# Films with (100) faces: mean nearest-neighbour distance and surface energy

The table lists the mean nearest-neighbour distance and surface energy of 10 films with (100) faces. All values were calculated with PBE in VASP 6.6.1.

```
crystal	crystal structure	film	mean nearest-neighbour distance (Å)	surface energy (J/m²)
KMgSb(100)	P4/nmm	19.4 Å	3.12	0.4
Au3Pd(100)	C2/m	14.1 Å	2.86	0.9
Pt3W(100)	I4/mmm	5.9 Å	2.70	2.4
Al2In3Sb3As2(100)	Imm2	8.9 Å	2.66	0.4
TaReSi4(100)	C2/m	11.9 Å	2.53	2.0
Al2CoNi(100)	I4/mmm	4.1 Å	2.47	1.9
AlIn2AsP2(100)	Imm2	6.2 Å	2.45	0.7
Fe3Co2Ni(100)	Cmmm	7.8 Å	2.42	2.2
Al2GaP2N(100)	I-4m2	3.7 Å	2.08	0.6
BeO(100)	P4_2/mnm	11.6 Å	1.59	0.8
```

In the table, the mean nearest-neighbour distance ranges from 1.59 Å for BeO(100) to 3.12 Å for KMgSb(100). So KMgSb(100) has the largest mean nearest-neighbour distance and BeO(100) the smallest mean nearest-neighbour distance. We see no clear link between the surface energy and the mean nearest-neighbour distance here.